# A table of band gap, ionisation energy and electron affinity for films with (100) faces

Here we have 10 films with (100) faces, and for each one the table lists the band gap, ionisation energy and electron affinity, all calculated with BLYP in SIESTA. These calculations start from structures relaxed earlier with another method, namely PBE.

\begin{tabular}{lrrrrr}
\hline
crystal & crystal structure & film & band gap (eV) & ionisation energy (eV) & electron affinity (eV) \\
\hline
Ga3SbAs2(100) & I-4m2 & 6.3 Å & 0.257 & 4.4 & 4.115 \\
Sc2GeTe3Se(100) & Imm2 & 8.7 Å & 0.521 & 4.3 & 3.813 \\
As2Te3(100) & C2/m & 7.0 Å & 0.647 & 4.4 & 3.790 \\
Ga5Sb2As2P(100) & Imm2 & 8.3 Å & 0.972 & 4.5 & 3.479 \\
ScSnSe2I(100) & I-4m2 & 9.0 Å & 1.360 & 5.3 & 3.953 \\
Ga2InAsP2(100) & Imm2 & 4.0 Å & 1.817 & 4.9 & 3.133 \\
Si5Ge(100) & I-4m2 & 3.9 Å, H-capped & 2.257 & 4.8 & 2.587 \\
TiSiO4(100) & Cmmm & 6.3 Å & 3.074 & 7.5 & 4.423 \\
ScAlGa2O6(100) & – & 12 Å, Sc at the surface & 3.364 & 6.3 & 2.907 \\
Al2O3(100) & C2/m & 11.6 Å & 4.497 & 6.8 & 2.273 \\
\hline
\end{tabular}

Nothing in the table has an ionisation energy above that of TiSiO4(100), 7.5 eV, or below that of Sc2GeTe3Se(100), 4.3 eV. As a rough rule in this table, a higher ionisation energy goes along with a larger band gap, with some exceptions.

One exception is ScSnSe2I(100) against Si5Ge(100): ScSnSe2I(100) has the higher ionisation energy (5.3 eV against 4.8 eV), yet its band gap is smaller, 1.360 eV against 2.257 eV. Split the table into the 3 crystals that contain oxygen and the others, and the mean ionisation energy is 6.9 eV for the first group and 4.7 eV for the second.